Here we collect 8 crystals that contain tin. For each one the table gives the elastic constant C13, density and elastic constant C12, calculated with SevenNet-0 using SevenNet 0.13.0.

```
crystal     structure  C13 (GPa)  density (g/cm³)  C12 (GPa)
SrCaCo8Sn4       I422         62            7.500       67.6
AgAu2Sn3         R-3c         61            9.953       69.4
Sr2ZrSnO6        P4mm         74            5.545       76.1
SrCaSn2O6      P4/mmm         77            5.601       80.4
Sc2Al2SnC2        R3m         43            3.905       94.3
Fe2SnPbO6      P4/mmm        103            7.439      133.5
GaAuSn2O6          R3         87            7.962      133.9
BaAl2SnO6      P4/mmm        129            6.003      185.0
```

Among these crystals, AgAu2Sn3 has the highest density (9.953 g/cm³) and Sc2Al2SnC2 the lowest (3.905 g/cm³). Knowing the elastic constant C12 of one of these crystals tells you little about its density.